# Computed minimum direct gap, electron affinity and ionisation energy of films with (110) faces

The table lists minimum direct gap, electron affinity and ionisation energy for 12 films with (110) faces, calculated at the r2SCAN level with GPAW.

\begin{tabular}{lrrrrr}
\hline
crystal & crystal structure & film & minimum direct gap (eV) & electron affinity (eV) & ionisation energy (eV) \\
\hline
SrCaTe2(110) & P4/mmm & 9.7 Å & 2.281 & 2.469 & 4.7 \\
TlCuSe2(110) & I-42d & 6.2 Å & 0.342 & 4.746 & 5.1 \\
Ge(110) & Ia-3 & 4.9 Å, H-capped & 1.802 & 3.276 & 5.0 \\
BAs(110) & zinc blende & 6.8 Å & 1.878 & 4.755 & 5.5 \\
ZrSnS4(110) & Imma & 10.3 Å & 1.383 & 5.053 & 6.4 \\
GaAs(110) & – & 8 Å, As at the surface & 1.682 & 3.913 & 5.3 \\
Cd3TeSe2(110) & Cmc2\_1 & 8.7 Å & 1.911 & 4.008 & 5.9 \\
Si3Ge(110) & Cmcm & 12.7 Å, H-capped & 1.208 & 3.684 & 4.8 \\
TiCoSb(110) & half-Heusler & 6.2 Å & 0.157 & 4.185 & 4.3 \\
CdGeP2(110) & I-42d & 6.1 Å & 0.824 & 4.768 & 5.6 \\
TiRuTe(110) & half-Heusler & 4.3 Å & 0.452 & 3.806 & 4.1 \\
LiMgAs(110) & half-Heusler & 6.6 Å & 1.749 & 3.084 & 4.7 \\
\hline
\end{tabular}

Extremes of ionisation energy: ZrSnS4(110) at 6.4 eV and TiRuTe(110) at 4.1 eV. Ionisation energy and electron affinity tend to increase together across the table.

One departure: Ge(110) exceeds TiCoSb(110) in ionisation energy (5.0 eV against 4.3 eV), while its electron affinity of 3.276 eV is smaller than the 4.185 eV of TiCoSb(110). SrCaTe2(110) and TiRuTe(110) also deviate, since SrCaTe2(110) has the higher ionisation energy (4.7 eV vs. 4.1 eV) but the smaller electron affinity (2.469 eV vs. 3.806 eV).